Computed density of states near the Fermi level and maximum atomic spin moment for crystals of three elements

Listed below are 13 crystals of three elements together with their density of states near the Fermi level and maximum atomic spin moment, as calculated with PBE using SIESTA. The crystal structures used in these calculations had previously been relaxed with PBEsol.

```
crystal,DOS within 0.2 eV of the Fermi level (states/eV per atom),max. spin moment of an atom (μB)
Al2CoAg (P4/mmm),0.3,0.5
FeCoB2 (Imma),0.6,1.4
Mn3CoO4 (R-3m),0.7,4.3
AlCoAg (P3m1),0.8,1.1
Mn3NiN (P4/mmm),0.9,3.4
FeNiPt2 (Pmmm),1.0,3.0
Co5Ni4Pt (P3m1),1.0,1.8
FeCoPt (Imm2),1.1,2.8
CoCu3Pt3 (Imm2),1.1,1.8
Co2Ni2Pt (R3m),1.2,1.7
CoCuPt (P6_3/mmc),1.2,1.9
Co2NiIr (P3m1),1.3,1.7
In2Co3Ni (Amm2),1.3,1.5
```

The maximum atomic spin moment ranges from 0.5 μB for Al2CoAg to 4.3 μB for Mn3CoO4. No clear trend connects the density of states near the Fermi level with the maximum atomic spin moment among these crystals.